The effective hole mass, effective electron mass and mean nearest-neighbour distance shown here for 9 crystals that contain bromine are calculated values. SIESTA was used, with PW91 as the method.

| crystal | hole mass (mₑ) | electron mass (mₑ) | mean nearest-neighbour distance (Å) |
|---|---|---|---|
| Cs2Sn2Br3Cl3 (Amm2) | 0.14 | 0.169 | 2.994 |
| Cs2SnPbBr3Cl3 (Pm) | 0.21 | 0.213 | 3.023 |
| NaBr (CsCl type) | 1.01 | 0.289 | 3.204 |
| KAgBr2 (P-3m1) | 1.16 | 0.305 | 3.053 |
| Na3BrO (Pm-3m) | 1.51 | 0.315 | 2.502 |
| Na6BrClO2 (Fm-3m) | 1.64 | 0.338 | 2.483 |
| Na3BrCl2 (P-6m2) | 1.15 | 0.384 | 2.887 |
| KBrO4 (I4_1/a) | 4.79 | 0.824 | 1.860 |
| KHfPBr2 (P-6m2) | 1.22 | 1.149 | 2.742 |

The mean nearest-neighbour distance of NaBr, 3.204 Å, is the largest value in the table. At the other end, 1.860 Å is obtained for KBrO4. In general, the effective hole mass is smaller where the mean nearest-neighbour distance is larger. This does not hold for every pair. NaBr has a larger mean nearest-neighbour distance than Cs2Sn2Br3Cl3 (3.204 Å against 2.994 Å), but a larger effective hole mass (1.01 mₑ against 0.14 mₑ).